Table of elastic constant C13 and effective electron mass for crystals that contain molybdenum

Below are the elastic constant C13 and effective electron mass for 16 crystals that contain molybdenum. All values come from PBE+D3(BJ) calculations that I ran in the unnamed code.

```
crystal             C13 (GPa)  electron mass (mₑ)
WMoO4 (P-6m2)               9               0.648
WMoO4 (P-3m1)               9               0.647
WMoS4 (P-6m2)              10               0.555
WMo3S8 (P-6m2)             11               0.589
WMoSeS3 (P3m1)             11               0.531
MoSeS (P-6m2)              12               0.637
W2Mo2TeSe6S (P3m1)         13               0.704
WMoSe4 (P-6m2)             13               0.494
W2Mo2TeSe7 (P3m1)          13               0.683
WMoTe2Se2 (P-6m2)          15               0.695
MoTeS (P6_3mc)             16               0.514
WMoTe4 (P-6m2)             16               0.419
MoSeS (R3m)                17               0.575
Mo2TeSeS2 (R3m)            19               0.540
MoTeS (R3m)                22               0.493
Nb2Mo2O11 (R-3m)           26               0.676
```

Comparing elastic constant C13 with effective electron mass across these crystals gives no recognisable trend. Crystals that contain tungsten (10 of them) average 12 GPa in elastic constant C13, while the remaining ones average 19 GPa. I see a steady increase of the elastic constant C13 in WMoO4 (P-6m2) 9 GPa, WMoS4 10 GPa, WMoSe4 13 GPa, WMoTe4 16 GPa, where one element moves down its group from one crystal to the next. With values of 0.531 mₑ and 0.540 mₑ, WMoSeS3 and Mo2TeSeS2 are almost equal in effective electron mass, yet their elastic constant C13 differs clearly: 11 GPa against 19 GPa.